**Table of band gap, static permittivity and electronic permittivity for crystals of space group P3m1**

Using Quantum ESPRESSO and PBEsol, we obtained the band gap, static permittivity and electronic permittivity of 12 crystals of space group P3m1, listed in the table that follows. Unlike the calculated values, the mean atomic mass comes from the formula rather than from the calculations.

```
crystal   band gap (eV)  static relative permittivity  mean atomic mass (u)  electronic relative permittivity
Mg3Se2S             2.6                          7.12                 43.82                             4.581
CaMgTe2             2.3                          7.50                 79.90                             5.039
MgCd2S3             1.5                          8.59                 57.55                             5.519
YAl3N4              2.3                         11.03                 28.23                             5.761
CaZnSe2             1.3                          9.38                 65.85                             5.873
Be5CdSe6            1.4                          8.51                 52.61                             6.497
NaLi5P2             0.8                         12.25                 14.95                             6.918
Zn3Se2S             1.3                          9.93                 64.36                             7.005
La2HSeSF            1.7                         16.53                 68.14                             7.076
YAgS2               2.0                         14.29                 65.22                             7.451
YAgSe2              1.5                         15.77                 88.68                             8.642
ScAgS2              1.3                         18.29                 54.24                             8.896
```

Looking at the electronic permittivity, the largest value belongs to ScAgS2 (8.896) and the smallest to Mg3Se2S (4.581). The electronic permittivity and the static permittivity largely go together in this set: a higher electronic permittivity usually comes with a higher static permittivity. The trend does not hold for Be5CdSe6 and YAl3N4. Although the electronic permittivity of Be5CdSe6 is higher (6.497 versus 5.761), its static permittivity (8.51) is lower than that of YAl3N4 (11.03). The mean electronic permittivity is 8.330 among the 3 entries that contain silver and 6.030 among those that do not.

It is worth keeping in mind that PBEsol usually yields band gaps smaller than the measured ones.